Films that contain nitrogen: minimum direct gap and ionisation energy

The table below lists the minimum direct gap and ionisation energy of 10 films that contain nitrogen, which we calculate with HSEsol in VASP. All structures come from a prior relaxation with r2SCAN.

| crystal | crystal structure | film | minimum direct gap (eV) | ionisation energy (eV) |
|---|---|---|---|---|
| Sn3N4(10-10) | P6_3/m | 7.6 Å | 0.9 | 6.5 |
| ZnSiN2(11-20) | P3m1 | 4.6 Å | 2.3 | 6.4 |
| YWN3(001) | C2/c | 11.6 Å | 2.6 | 6.3 |
| Al3AsPN(11-20) | P3m1 | 3.7 Å | 2.4 | 6.1 |
| AlBN2(11-20) | P3m1 | 7.1 Å | 3.7 | 5.8 |
| InN(10-10) | wurtzite | 9.2 Å | 1.0 | 5.8 |
| Hf2N2O(100) | C2/m | 17.7 Å | 3.2 | 5.6 |
| Al2Ga3SbAs3N3(10-10) | P31m | 5.1 Å | 1.0 | 4.8 |
| YSc2InN4(100) | I4/mmm | 4.6 Å | 2.1 | 4.1 |
| Sc5GaN6(010) | C2/m | 9.4 Å | 2.2 | 4.1 |

The ionisation energy does not follow the minimum direct gap in any clear way here.